**Net spin moment per atom and density of states near the Fermi level for crystals of space group I4/mmm**

The table lists net spin moment per atom and density of states near the Fermi level for 15 crystals of space group I4/mmm, calculated with PBEsol in SIESTA 5.4.2. Before these calculations, each structure was relaxed with PBE.

| crystal | net moment per atom (μB) | DOS within 0.2 eV of the Fermi level (states/eV per atom) |
|---|---|---|
| Ba2CuI2Cl4 | 0.000 | 0.36 |
| Nb4VN5 | 0.129 | 0.55 |
| Ca2CrO4 | 0.278 | 0.34 |
| KFe2As2 | 0.332 | 0.87 |
| CsMn2P2 | 0.724 | 0.67 |
| LaMn2Si2 | 0.725 | 0.62 |
| CaMnPb2 | 0.952 | 0.78 |
| SrMnPb2 | 0.954 | 0.76 |
| BaMnPb2 | 0.977 | 0.80 |
| Fe2Pd3Pt2 | 0.989 | 1.29 |
| LaMnPb2 | 1.004 | 0.75 |
| BaMnSb2 | 1.072 | 0.71 |
| Fe2Pd3 | 1.458 | 1.00 |
| Fe2Ni3 | 1.516 | 1.00 |
| Fe2Ni | 1.921 | 0.81 |

A larger net spin moment per atom tends to go with a higher density of states near the Fermi level. Compare BaMnSb2 with KFe2As2. With 1.072 μB, BaMnSb2 has the larger net spin moment per atom (against 0.332 μB), yet its density of states near the Fermi level of 0.71 states/eV per atom is lower than the 0.87 states/eV per atom of KFe2As2. A further exception is Fe2Ni against Fe2Pd3Pt2: its net spin moment per atom is larger (1.921 μB against 0.989 μB), but its density of states near the Fermi level is lower (0.81 states/eV per atom against 1.29 states/eV per atom). Replacing one element by its heavier group neighbours raises the net spin moment per atom each time: CaMnPb2 0.952 μB, SrMnPb2 0.954 μB, BaMnPb2 0.977 μB.